# Table of band gap and mean nearest-neighbour distance for crystals of space group P-4m2

Here are band gap and mean nearest-neighbour distance for 15 crystals of space group P-4m2. The calculations used LAK and were carried out in VASP 6.6.1. The mean atomic mass is not a result of the calculations. It follows from the formula.

| crystal | mean atomic mass (u) | band gap (eV) | mean nearest-neighbour distance (Å) |
|---|---|---|---|
| B2PN | 16.65 | 1.13 | 1.75 |
| Mg3CdO4 | 31.17 | 2.35 | 2.01 |
| HfSnO4 | 60.20 | 2.84 | 2.03 |
| GaInN2 | 53.14 | 0.82 | 2.04 |
| LuNbO4 | 55.31 | 1.82 | 2.10 |
| Be2SeS | 32.26 | 3.47 | 2.17 |
| InBP2 | 46.89 | 0.91 | 2.20 |
| Si7C | 26.08 | 0.27 | 2.23 |
| Al2AsP | 39.96 | 1.99 | 2.42 |
| Ga2AsP | 61.34 | 1.71 | 2.43 |
| YCuS2 | 54.14 | 1.76 | 2.47 |
| SiGe2Pb | 95.14 | 0.00 | 2.56 |
| In2AsP | 83.88 | 0.76 | 2.62 |
| Ta5NbSb2 | 155.15 | 0.00 | 2.75 |
| Hg2TeSe | 151.94 | 0.00 | 2.80 |

The mean nearest-neighbour distance ranges from 1.75 Å for B2PN to 2.80 Å for Hg2TeSe. Where the mean nearest-neighbour distance is larger, the mean atomic mass is usually higher too. Si7C and HfSnO4 are one exception to this. The mean nearest-neighbour distance of Si7C is larger (2.23 Å against 2.03 Å). Its mean atomic mass is lower (26.08 u against 60.20 u). The series Al2AsP 2.42 Å, Ga2AsP 2.43 Å, In2AsP 2.62 Å replaces one element by the next one down its group. Each step raises the mean nearest-neighbour distance.